### Transverse speed of sound, elastic constant C11, Young's modulus and elastic constant C33 of crystals that contain arsenic, calculated

Scope: 11 crystals that contain arsenic. Quantities: transverse speed of sound, elastic constant C11, Young's modulus and elastic constant C33. All were calculated with MACE-MPA-0 in MACE 0.3.16.

```
crystal            transverse speed of sound (km/s)  C11 (GPa)  Young's modulus (GPa)  C33 (GPa)
Ni6BAs2 (P-62m)                               2.533     269.17                 148.92     201.34
Al3B2As3P2 (R3m)                              3.259     136.33                  95.00     159.09
Ga2AsP (R3m)                                  2.963     134.66                 102.38     139.63
Ga5As4P (I-4m2)                               2.734     126.35                  93.15      94.96
ZnAlAsSe (R3m)                                2.722     115.37                  83.71     136.59
InBAsN (P3m1)                                 2.144     111.54                  70.37     153.62
AlInAs2 (P-4m2)                               2.388     108.64                  69.21      84.54
Al2Ga6As7N (P3m1)                             2.426     108.19                  74.36     138.87
In5As2P3 (I-4m2)                              2.283     103.11                  67.23      84.12
In2BAsP2 (I-4m2)                              1.849      94.95                  45.79     119.41
Ca4As2Se (P-6m2)                              2.216      51.89                  33.38      79.36
```

In most cases, a higher Young's modulus goes with a higher elastic constant C11. Ga2AsP and Al3B2As3P2 do not fit. With 102.38 GPa against 95.00 GPa, Ga2AsP has the higher Young's modulus. Its elastic constant C11, 134.66 GPa, is nonetheless lower than that of Al3B2As3P2, 136.33 GPa.